# Table of electron affinity, ionisation energy and band gap for films with (11-20) faces

This data set lists the electron affinity, ionisation energy and band gap of 9 films with (11-20) faces. All values were calculated with SCAN in VASP. All structures were relaxed with PBEsol in an earlier step, and were not relaxed again for these calculations.

| crystal | crystal structure | film | electron affinity (eV) | ionisation energy (eV) | band gap (eV) |
|---|---|---|---|---|---|
| NaSbTeSe(11-20) | R3m | 4.2 Å | 2.893 | 4.7 | 1.8 |
| LaYS3(11-20) | P3m1 | 9.0 Å | 2.502 | 5.1 | 2.6 |
| Mg2AsI(11-20) | P3m1 | 6.2 Å | 3.797 | 5.0 | 1.2 |
| Ga2CuAgO4(11-20) | P-6m2 | 7.5 Å | 4.175 | 4.8 | 0.6 |
| LiInAsCl(11-20) | R3m | 6.3 Å | 3.945 | 5.2 | 1.3 |
| GeTe(11-20) | R3m | 10.4 Å | 4.319 | 4.8 | 0.5 |
| Sc3AlN4(11-20) | R-3m | 7.8 Å | 2.944 | 3.5 | 0.5 |
| Sn2TeS(11-20) | R-3m | 8.5 Å | 3.834 | 4.6 | 0.8 |
| BeO(11-20) | wurtzite | 5.4 Å | 1.107 | 7.7 | 6.6 |

As a rule, though not without exception, a larger band gap is accompanied by a smaller electron affinity in this set. LiInAsCl(11-20) and Sc3AlN4(11-20) go against this tendency. The band gap of LiInAsCl(11-20) is larger (1.3 eV compared with 0.5 eV), but its electron affinity, at 3.945 eV, is larger than the 2.944 eV of Sc3AlN4(11-20).